# Volumes per atom in a set of crystals that contain nickel

Here we have calculated the volumes per atom for 10 crystals that contain nickel, using EAM as the method and LAMMPS 22 Jul 2025 as the program, and collected the results in a table. The values of mean atomic mass are not outcomes of the calculations but follow from the formula of each crystal.

| crystal | structure | volume per atom (Å³) | mean atomic mass (u) |
|---|---|---|---|
| TiAl9Ni2Pt3 | R3 | 16.596 | 66.22 |
| Al4Ni | C2/m | 14.425 | 33.32 |
| Ni3Pt5 | Cmm2 | 13.303 | 143.93 |
| NiPt | Pmmn | 12.688 | 126.89 |
| CoNiPd | P-3m1 | 12.537 | 74.68 |
| NiCu3Pt | R3m | 12.133 | 88.88 |
| NiCu4 | R-3m | 11.683 | 62.58 |
| FeNi2Pt | P4/mmm | 11.591 | 92.08 |
| Fe2CoNi | P2/m | 11.430 | 57.33 |
| Fe3Co2Ni7 | P-4m2 | 11.132 | 58.02 |

If we sort the table by volume per atom, TiAl9Ni2Pt3 comes out on top with 16.596 Å³, and Fe3Co2Ni7 sits at the bottom with 11.132 Å³. It is worth checking whether the volume per atom and the mean atomic mass are related, but in this table there is no clear connection between them. NiPt and CoNiPd are close in volume per atom, at 12.688 Å³ and 12.537 Å³, but they differ clearly in mean atomic mass, which is 126.89 u for NiPt and 74.68 u for CoNiPd. If we separate the crystals that contain iron from the others, we find a mean volume per atom of 11.384 Å³ for these 3 and 13.338 Å³ for the remaining ones.